Below you'll find 7 crystals that contain hydrogen with their density, minimum direct gap and mean nearest-neighbour distance. These are calculated values. The method was WC, run in GPAW. The mean atomic mass is simply taken from the composition.

\begin{tabular}{lrrrrr}
\hline
crystal & structure & density (g/cm³) & minimum direct gap (eV) & mean nearest-neighbour distance (Å) & mean atomic mass (u) \\
\hline
AgHF2 & R-3m & 4.378 & 1.48 & 1.4712 & 36.7 \\
KPH2SO3 & Cm & 2.192 & 4.66 & 1.5022 & 19.0 \\
KPH2SeO3 & Cm & 2.756 & 3.92 & 1.5365 & 24.9 \\
MgH2 & rutile & 1.456 & 4.46 & 1.9244 & 8.8 \\
SrAsH & R3m & 4.224 & 1.53 & 1.9549 & 54.5 \\
SrGaGeH & P3m1 & 5.110 & 0.42 & 2.1337 & 57.7 \\
LaH2F & P6/mmm & 3.867 & 2.40 & 2.3515 & 40.0 \\
\hline
\end{tabular}

The largest minimum direct gap belongs to KPH2SO3, with 4.66 eV. The smallest belongs to SrGaGeH, with 0.42 eV. Density and minimum direct gap mostly move in opposite directions. Where the density is higher, the minimum direct gap is usually smaller. Against this, KPH2SO3 has a higher density than MgH2 (2.192 g/cm³ against 1.456 g/cm³). Its minimum direct gap, 4.66 eV, is larger than that of MgH2, 4.46 eV.